Table of volume per atom and lattice parameter c for crystals of space group Pna2_1

For this exercise we computed the volume per atom and lattice parameter c of 8 crystals of space group Pna2_1 with PBE, using CP2K, and collected the results in the following table.

| crystal | volume per atom (Å³) | c (Å) |
|---|---|---|
| GeO2 | 16.29 | 5.136 |
| VWC | 11.71 | 4.625 |
| CO2 | 7.83 | 4.072 |
| SnO2 | 21.45 | 5.471 |
| CdSb2 | 37.71 | 6.289 |
| MgSiN2 | 10.99 | 5.052 |
| WMoC | 12.50 | 4.734 |
| SiO2 | 15.26 | 5.060 |

Of all the crystals here, CdSb2 has the largest lattice parameter c (6.289 Å), while CO2 has the smallest (4.072 Å). As a rule, though not without exceptions, the crystals whose volume per atom is larger are also those whose lattice parameter c is larger. Not every pair follows the trend. Compare VWC and MgSiN2: the volume per atom is 11.71 Å³ for VWC and 10.99 Å³ for MgSiN2, while the lattice parameter c is 4.625 Å and 5.052 Å, so here the lattice parameter c is smaller for the crystal whose volume per atom is larger. Averaged over the 3 crystals that contain carbon, the lattice parameter c comes to 4.477 Å, compared with 5.402 Å for the rest of the table.